## Results for crystals that contain tungsten: Young's modulus, longitudinal speed of sound and density of states at the Fermi level

This table contains 6 crystals that contain tungsten together with their Young's modulus, longitudinal speed of sound and density of states at the Fermi level. None of the values were taken from elsewhere, since I calculated all of them with PBE in CP2K.

```
crystal,structure,Young's modulus (GPa),longitudinal speed of sound (km/s),DOS at the Fermi level (states/eV per atom)
WPb2,P6_422,79.0,2.99,0.82
TaW,Cmmm,208.9,4.41,0.77
NbW,Cmmm,216.2,5.01,0.60
VWC2,P-6m2,277.5,6.64,0.52
WN,WC type,438.5,6.12,0.51
WP,WC type,361.3,5.97,0.38
```

Of all the crystals in the table, WPb2 has the highest density of states at the Fermi level (0.82 states/eV per atom) and WP the lowest (0.38 states/eV per atom). The Young's modulus and the density of states at the Fermi level mostly move in opposite directions: when the Young's modulus is higher, the density of states at the Fermi level is usually lower. I noticed at least one case that does not fit. With 438.5 GPa, the Young's modulus of WN is higher than the 361.3 GPa of WP, but the density of states at the Fermi level of WN is higher, at 0.51 states/eV per atom against 0.38 states/eV per atom.